# Density and volume per atom computed for crystals that contain scandium

What follows are calculated density and volume per atom for 8 crystals that contain scandium. I did the calculations in the unnamed plane-wave code at the r2SCAN+D3(BJ) level. Keep in mind that the mean atomic mass is not a computed result. It is fixed by the composition.

\begin{tabular}{lrrr}
\hline
crystal & density (g/cm³) & mean atomic mass (u) & volume per atom (Å³) \\
\hline
Sc4Ti3O12 (R-3) & 4.3 & 27 & 10.53 \\
Sc2TaVO8 (I-4) & 5.9 & 37 & 10.58 \\
Sc2GaInO6 (R3) & 5.4 & 37 & 11.34 \\
Y3Sc4GaN8 (Pmmm) & 5.3 & 39 & 12.32 \\
CuScO2 (P6\_3/mmc) & 4.6 & 35 & 12.57 \\
ScAgO2 (P4/mmm) & 5.5 & 46 & 13.88 \\
ScGaTeSe2 (R3m) & 5.4 & 80 & 24.41 \\
Sc2Bi2Te3Se3 (Cm) & 6.2 & 113 & 30.07 \\
\hline
\end{tabular}

I see a general trend: a higher mean atomic mass usually comes with a larger volume per atom. One case that goes against this is Sc2TaVO8 and CuScO2: Sc2TaVO8 has the higher mean atomic mass of the two (37 u against 35 u), yet its volume per atom of 10.58 Å³ is smaller than the 12.57 Å³ of CuScO2. I get the largest volume per atom for Sc2Bi2Te3Se3 (30.07 Å³) and the smallest volume per atom for Sc4Ti3O12 (10.53 Å³). If I take only the 5 crystals that contain oxygen, the volume per atom averages 11.78 Å³. The others average 22.27 Å³.